# Computed values of effective electron mass, band gap and mean nearest-neighbour distance, crystals that contain chlorine

This table holds the calculated effective electron mass, band gap and mean nearest-neighbour distance of 11 crystals that contain chlorine. The calculations were done in VASP at the PBE+D3(BJ) level. The mean atomic mass is taken from the formula of each crystal rather than from the calculations. The band gaps here come from PBE+D3(BJ), which usually gives values below the measured ones.

```
crystal             electron mass (mₑ)  mean atomic mass (u)  band gap (eV)  mean nearest-neighbour distance (Å)
ZnHgCl4 (P-4m2)                  0.489                 67.96          2.269                                 2.42
TaBiCl8 (P2)                     2.394                 67.35          2.305                                 2.40
MnZnAsCl (Cm)                    3.000                 57.67          0.426                                 2.42
SiPbCl6 (C2)                     1.657                 56.00          3.426                                 2.31
ScTaCl8 (P2)                     2.748                 50.95          2.055                                 2.34
Mg2Zn2Br3Cl5 (P1)                0.420                 49.69          3.684                                 2.52
CaMgBr2Cl2 (Cm)                  0.434                 49.18          4.479                                 2.61
ZnCl2 (Ibam)                     0.451                 45.43          4.149                                 2.30
BeBrCl (Pban)                    0.477                 41.46          5.609                                 2.09
TiCl4 (C2/c)                     4.852                 37.93          2.337                                 2.26
K2CaH2Cl2 (P4/mmm)               0.828                 27.31          3.485                                 2.62
```

In most cases, the crystal with the larger effective electron mass has the smaller band gap. An exception: BeBrCl has an effective electron mass of 0.477 mₑ and Mg2Zn2Br3Cl5 one of 0.420 mₑ, so the effective electron mass of BeBrCl is larger. Even so, the band gap of BeBrCl (5.609 eV) is larger than that of Mg2Zn2Br3Cl5 (3.684 eV).

TiCl4 has the largest effective electron mass of all entries (4.852 mₑ), while Mg2Zn2Br3Cl5 has the smallest (0.420 mₑ). If you take only the 3 crystals that contain bromine, the mean effective electron mass is 0.444 mₑ, compared with 2.052 mₑ for the rest.